The mean nearest-neighbour distance and band gap of crystals of space group I4_1/amd

The table below holds 12 crystals of space group I4_1/amd. Its columns give the mean nearest-neighbour distance and band gap. The values come from calculations with r2SCAN in VASP 6.6.1. The mean atomic mass follows from the formula, not from the calculations.

| crystal | mean nearest-neighbour distance (Å) | band gap (eV) | mean atomic mass (u) |
|---|---|---|---|
| YPO4 | 1.667 | 6.6 | 30.65 |
| ScPO4 | 1.639 | 5.2 | 23.32 |
| CsReO4 | 1.967 | 4.6 | 63.85 |
| LuNbO4 | 1.907 | 4.5 | 55.31 |
| BaLi2O2 | 1.978 | 3.4 | 36.64 |
| ScVO4 | 1.778 | 3.0 | 26.65 |
| CaCrO4 | 1.776 | 2.4 | 26.01 |
| SiGe2 | 2.408 | 0.7 | 57.78 |
| NbWSi4 | 2.649 | 0.0 | 64.85 |
| WO2 | 1.988 | 0.0 | 71.95 |
| CeVO4 | 1.835 | 0.0 | 42.51 |
| NbO2 | 2.007 | 0.0 | 41.63 |

The mean atomic mass and the mean nearest-neighbour distance tend to go together. A higher mean atomic mass mostly comes with a larger mean nearest-neighbour distance. An exception appears with CsReO4 and NbO2. Of the two, CsReO4 has the higher mean atomic mass: 63.85 u versus 41.63 u. Its mean nearest-neighbour distance, however, is smaller: 1.967 Å versus 2.007 Å. The largest mean nearest-neighbour distance in the table is that of NbWSi4. The smallest is that of ScPO4. CsReO4 and NbWSi4 have nearly the same mean atomic mass: 63.85 u and 64.85 u. Their mean nearest-neighbour distance differs clearly: 1.967 Å against 2.649 Å.